Electron affinity, ionisation energy and band gap for a set of films that contain oxygen

The table covers 10 films that contain oxygen. Each row gives electron affinity, ionisation energy and band gap as calculated with RPBE, using GPAW. The structures come from an earlier relaxation with PBE, not with the method used here.

| crystal | crystal structure | film | electron affinity (eV) | ionisation energy (eV) | band gap (eV) |
|---|---|---|---|---|---|
| NaAgO(110) | half-Heusler | 8.1 Å | 3.2 | 3.308 | 0.155 |
| TeO3(100) | Pnma | 13.2 Å | 8.0 | 8.316 | 0.304 |
| GeSnO4(100) | Cmmm | 16.3 Å | 7.1 | 7.712 | 0.606 |
| ZnSnO3(100) | C2/m | 6.3 Å | 5.3 | 6.058 | 0.721 |
| In2O3(0001) | R-3c | 12.3 Å | 4.9 | 6.215 | 1.276 |
| SnSiO4(010) | Cmmm | 6.5 Å | 5.7 | 7.374 | 1.633 |
| CsNa2BO3(100) | – | 9 Å, O at the surface | 2.1 | 3.812 | 1.678 |
| HfO2(010) | P2_1/c | 10.4 Å | 1.8 | 3.532 | 1.684 |
| ZrHfO4(010) | Pmmn | 7.2 Å | 2.2 | 5.818 | 3.637 |
| SiO2(010) | Cc | 4.4 Å | 2.0 | 7.859 | 5.880 |

- TeO3(100) has the largest electron affinity in the table, 8.0 eV, and HfO2(010) the smallest, 1.8 eV.
- I see a tendency for the electron affinity to be smaller in crystals whose band gap is larger.
- SnSiO4(010) and NaAgO(110) go against this: SnSiO4(010) has the larger band gap (1.633 eV against 0.155 eV), yet its electron affinity is larger, 5.7 eV against 3.2 eV.
- Of the crystals in the table, 3 contain tin. Their mean electron affinity is 6.0 eV, against 3.5 eV for the others.